For 6 crystals that contain potassium, the shear modulus, effective electron mass and Debye temperature given here were computed at the PBE level using GPAW.

```
crystal             shear modulus (GPa)  electron mass (mₑ)  elastic Debye temperature (K)
K2LiSb (Cmcm)                      8.33               0.158                         187.34
K2Ca2AsP (P4mm)                   10.82               0.256                         228.90
K2S (antifluorite)                 9.82               0.363                         239.84
K6BrCl5 (P2/m)                     9.12               0.441                         217.09
K4BeAsP (R3m)                      7.93               0.282                         209.81
K2Ca2SbAs (P4mm)                  10.07               0.235                         193.76
```

The effective electron masses and Debye temperatures broadly follow each other: where the effective electron mass is larger, the Debye temperature is mostly higher too. A case that does not fit is the comparison of K6BrCl5 (effective electron mass 0.441 mₑ, Debye temperature 217.09 K) with K2Ca2AsP (effective electron mass 0.256 mₑ, Debye temperature 228.90 K), where the larger effective electron mass is accompanied by a lower Debye temperature.